A computational survey of distance to the site's neighbours and maximum gap near the Fermi level in point defects in crystals that contain gallium

Using VASP at the PBEsol level, I obtained the distance to the site's neighbours and maximum gap near the Fermi level for 11 point defects in crystals that contain gallium, as tabulated below.

```
crystal     crystal structure                                           defect  mean distance to neighbours (Å)  max. gap near the Fermi level (eV)
AlGaIn2O6                  Cm                       Si-doped, cell of 30 atoms                             1.65                               1.730
GaBO3                    R-3c                       Sn-doped, cell of 40 atoms                             1.96                               3.064
GaAl3N4                 P-43m                                          6.25% C                             1.96                               2.530
Sc3Al2GaN6                 Cm                                          8.33% O                             2.03                               1.605
InGaZnO4                  R3m                       Ca-doped, cell of 28 atoms                             2.32                               1.539
AlGa4AsP4                 R3m                       Zn-doped, cell of 30 atoms                             2.35                               1.104
AlGaInAs3                Pmm2                       Zn-doped, cell of 24 atoms                             2.44                               0.487
GaInP2                  P-4m2                       Si-doped, cell of 32 atoms                             2.46                               0.740
GaIn2P3                  P3m1                       Cd-doped, cell of 24 atoms                             2.51                               0.469
GaAlAs2                    Cm  25% Se, −0.8% biaxial strain in the (100) plane                             2.53                               0.298
Al4GaInAs6               C222                       Sb-doped, cell of 24 atoms                             2.62                               0.966
```

Sn-doped GaBO3 shows the largest maximum gap near the Fermi level in the table, 3.064 eV, while GaAlAs2 with 25% Se shows the smallest, 0.298 eV. As a rule, though not without exceptions, the crystals with a larger maximum gap near the Fermi level are those whose distance to the site's neighbours is smaller. Compare Sb-doped Al4GaInAs6 and Zn-doped AlGaInAs3. The maximum gap near the Fermi level of Sb-doped Al4GaInAs6 is larger (0.966 eV against 0.487 eV), but its distance to the site's neighbours is larger (2.62 Å against 2.44 Å), contrary to the tendency. Among the crystals, 3 contain oxygen. Their mean maximum gap near the Fermi level is 2.111 eV, compared with 1.025 eV for the others.